The numbers below are calculated, not measured. They give effective electron mass, band gap and effective hole mass for 9 crystals that contain antimony, from PW91 runs in SIESTA. I didn't relax the structures with the method used here. They had been relaxed with PBE beforehand. The mean atomic mass column comes straight from the formula, not from the calculations. Not all of these crystals may be possible to make. The calculations do not show that, and some exist only on paper.

```
crystal       structure  mean atomic mass (u)  electron mass (mₑ)  band gap (eV)  hole mass (mₑ)
Al6Sb3As2P           Cm                 59.00                0.12           0.46             0.2
Al6Sb3AsP2           Cm                 55.34                0.14           0.44             0.2
Al3Ga2Sb3As2         Cm                 73.55                0.05           0.39             0.3
Tl3SbTe3            R3m                159.67                0.19           0.57             0.8
K3SbTe4             R3c                 93.68                0.45           0.36             0.9
Zr4BiSb3O14        R-3m                 52.87                0.55           2.08             2.1
Si4BiSb3O14        R-3m                 41.39                0.39           2.01             2.2
Li2TaSbO6           R-3                 41.26                0.62           2.74             2.3
Pb4BiSb3O14        R-3m                 73.96                1.50           1.20             4.0
```

Effective hole mass and band gap tend to go together. Where the effective hole mass is larger, the band gap is usually larger too. K3SbTe4 and Al6Sb3As2P go against this. K3SbTe4 has the larger effective hole mass of the two (0.9 mₑ against 0.2 mₑ), but its band gap is smaller: 0.36 eV against 0.46 eV. Of these crystals, 4 contain oxygen. Their mean band gap is 2.01 eV, against 0.44 eV for the rest. Li2TaSbO6 has the largest band gap, at 2.74 eV. K3SbTe4 has the smallest, at 0.36 eV.